How crystals of space group C2/m compare: formation energies

Here are 7 crystals of space group C2/m with their formation energies. None of these numbers were measured. They come from PBEsol calculations run in VASP 6.6.1. One column needs no calculation. The mean atomic mass comes straight from the formula.

```
crystal,formation energy (eV/atom),mean atomic mass (u)
Ni3Sn2Bi2,-0.127,118.78
Nb2WMo2,-0.077,112.31
Ta3NbC4,-0.666,85.47
Co3Pd2Si10,-0.477,44.70
AlGaO3,-2.514,28.94
Sc6BN7,-1.511,27.04
Al4GeO8,-2.815,23.73
```

- Nb2WMo2 has the highest formation energy in the table, at -0.077 eV/atom. Al4GeO8 has the lowest, at -2.815 eV/atom.
- Sort the crystals by mean atomic mass, and the formation energy mostly climbs along with it.
- Ni3Sn2Bi2 and Nb2WMo2 go against the trend. The mean atomic mass is 118.78 u for Ni3Sn2Bi2 and 112.31 u for Nb2WMo2. But the formation energy is -0.127 eV/atom for Ni3Sn2Bi2 and -0.077 eV/atom for Nb2WMo2, so it is lower for Ni3Sn2Bi2.